Table of band gap, electron affinity and mean nearest-neighbour distance for films with (100) faces that contain selenium

Here we collect 12 films with (100) faces that contain selenium. For each, the band gap, electron affinity and mean nearest-neighbour distance were calculated with HSE06, using the unnamed code.

```
crystal          crystal structure    film  band gap (eV)  electron affinity (eV)  mean nearest-neighbour distance (Å)
Ag2SnSeS2(100)              Cmc2_1  18.3 Å           1.55                   4.321                                 2.44
Cd3Hg2SeS4(100)              I-4m2   6.3 Å           1.83                   4.095                                 2.51
Cu2GeSe2S(100)              Cmc2_1  11.5 Å           1.50                   3.987                                 2.29
Ag2SiSe3(100)               Cmc2_1  18.0 Å           1.95                   3.978                                 2.38
Zn3Hg2Se5(100)                Imm2   6.2 Å           2.17                   3.921                                 2.47
ZnHgSe2(100)                Pna2_1   3.6 Å           2.26                   3.782                                 2.45
ZnCd4Te4Se(100)              I-4m2   6.7 Å           2.06                   3.665                                 2.70
Ag3PSe4(100)                Pmn2_1   7.8 Å           2.45                   3.585                                 2.36
Zn4CdTeSe4(100)               Imm2   8.2 Å           2.43                   3.553                                 2.46
SrAlGaSe4(100)              P4/nbm   7.7 Å           3.44                   3.320                                 2.51
BaAgSeF(100)                P4/nmm   8.6 Å           2.05                   2.179                                 2.59
Sr5TeSe4(100)                 I4/m   5.0 Å           3.20                   1.812                                 3.01
```

Ag2SnSeS2(100) has the largest electron affinity of the table, 4.321 eV. At the other end is Sr5TeSe4(100), with 1.812 eV. Crystals with a larger electron affinity mostly have a smaller band gap, although this is a tendency rather than a strict rule. Compare ZnHgSe2(100) with BaAgSeF(100). Although the electron affinity of ZnHgSe2(100) (3.782 eV) is larger than that of BaAgSeF(100) (2.179 eV), the band gap of ZnHgSe2(100) (2.26 eV) is larger than that of BaAgSeF(100) (2.05 eV). The mean electron affinity is 4.134 eV among the 3 crystals that contain sulfur and 3.311 eV among the rest.